Mean nearest-neighbour distance, band gap and ionisation energy of films that contain sodium

The table lists the mean nearest-neighbour distance, band gap and ionisation energy of 16 films that contain sodium, calculated with PBEsol in Quantum ESPRESSO.

```
crystal           crystal structure                     film  mean nearest-neighbour distance (Å)  band gap (eV)  ionisation energy (eV)
RbNaLi2O2(100)               Pmn2_1                    6.9 Å                                2.008          1.496                    2.97
NaZnSb(100)                  P4/nmm                    8.8 Å                                2.807          0.159                    3.42
Na3In2CoO6(010)                C2/m                    4.7 Å                                2.055          0.294                    3.46
NaS(10-10)                    P-62m                   11.0 Å                                2.451          0.162                    3.69
Na2LiSbO4(11-20)              P-6m2                    3.6 Å                                1.990          0.169                    4.29
Na3AgO2(111)                      –  13 Å, Ag at the surface                                2.387          0.157                    4.47
NaLiAl2O4(010)                 C2/m                    5.7 Å                                1.862          3.591                    5.59
NaI(001)                  rock salt                   12.8 Å                                3.163          3.721                    5.98
NaSbO3(100)                    Pnma                    5.5 Å                                2.008          1.257                    6.03
Na2TaNbO6(11-20)                R-3                    5.5 Å                                1.947          3.474                    6.04
Na5Br2Cl3(001)                 C2/m                   12.8 Å                                2.764          4.474                    6.58
NaCl(001)                 rock salt                    5.6 Å                                2.767          5.070                    6.81
NaF(001)                  rock salt                   11.6 Å                                2.317          5.729                    6.81
NaNbO3(11-20)                   R3c                    8.2 Å                                1.946          2.835                    7.15
NaZnF3(001)                    Pnma                   10.8 Å                                2.052          3.750                    7.28
NaIO4(001)                   I4_1/a                    8.8 Å                                1.906          2.154                    8.22
```

Of all entries, NaI(001) has the largest mean nearest-neighbour distance, at 3.163 Å, and NaLiAl2O4(010) the smallest mean nearest-neighbour distance, at 1.862 Å. In this table, the mean nearest-neighbour distance and the ionisation energy show no clear relation. Although the mean nearest-neighbour distance of NaZnSb(100) (2.807 Å) almost equals that of NaCl(001) (2.767 Å), their ionisation energies differ clearly: 3.42 eV against 6.81 eV.